**Effective hole mass, volume per atom and band gap across a set of crystals of four elements**

Each row of the table is one of 7 crystals of four elements, and the columns give the effective hole mass, volume per atom and band gap. These values were obtained by calculation with LDA in GPAW 26.7.0. It is common for LDA to give band gaps below the measured values.

```
crystal     structure  hole mass (mₑ)  volume per atom (Å³)  band gap (eV)
RbNaPb2Cl6     P4/mmm           0.135                 33.16          1.387
CaMgCdSb2        P3m1           0.170                 26.58          0.555
Mg2HgSeS2        P3m1           0.248                 23.85          0.657
Na2In2SeS3         Cm           0.734                 20.61          1.311
Al2GaInS6          R3           0.617                 18.01          1.678
LaYAl2O6          R32           0.971                 10.23          4.542
ScAl2BiO6       I-42m           0.914                  9.77          2.655
```

The largest band gap belongs to LaYAl2O6 (4.542 eV), the smallest to CaMgCdSb2 (0.555 eV). In this table, band gap and volume per atom tend to pull against each other, with a larger band gap in most cases pairing with a smaller volume per atom.

The trend breaks for RbNaPb2Cl6 and Mg2HgSeS2: RbNaPb2Cl6 has a larger band gap (1.387 eV, against 0.657 eV for Mg2HgSeS2), but the volume per atom of RbNaPb2Cl6 is larger, at 33.16 Å³ against 23.85 Å³. A mean band gap of 2.958 eV for the 3 crystals that contain aluminium stands against 0.978 eV for all the others.